Point defects in crystals that contain indium, computed change in volume per atom and distance to the site's neighbours

Below are 13 point defects in crystals that contain indium. For each, change in volume per atom and distance to the site's neighbours were calculated with PBEsol, using VASP.

```
crystal,crystal structure,defect,change in volume (%),mean distance to neighbours (Å)
InGaZnO4,R3m,"Rh-doped, cell of 28 atoms",-2.0,2.060
AlIn3N4,Pm,"C-doped, cell of 32 atoms",0.6,2.101
Sc4InN5,Immm,12.5% Hf,0.1,2.210
Al2InN3,P3m1,"Cd-doped, cell of 36 atoms",2.3,2.229
YInO3,R3c,12.5% Ce,2.0,2.301
Sc3InN4,P4/mmm,"Cd-doped, cell of 32 atoms",0.3,2.342
AlInAsP,R3m,"S-doped, cell of 32 atoms",0.4,2.561
AlIn4As5,I-4m2,25% Mg,-1.0,2.638
GaInS3,R32,"Cd-doped, cell of 30 atoms",0.0,2.645
InAu2Bi,P-6m2,"Al-doped, cell of 32 atoms",-0.9,2.741
GaInSb2,P3m1,"Cd-doped, cell of 36 atoms",-0.5,2.753
In4SbAs3,Amm2,8.33% Sn,1.2,2.784
MgIn2,I4/mmm,"Cd-doped, cell of 27 atoms",0.2,3.199
```

The distance to the site's neighbours and the change in volume per atom show no clear relation in this table. Cd-doped Al2InN3 has the largest change in volume per atom in the table, 2.3 %. The smallest change in volume per atom belongs to Rh-doped InGaZnO4, with -2.0 %.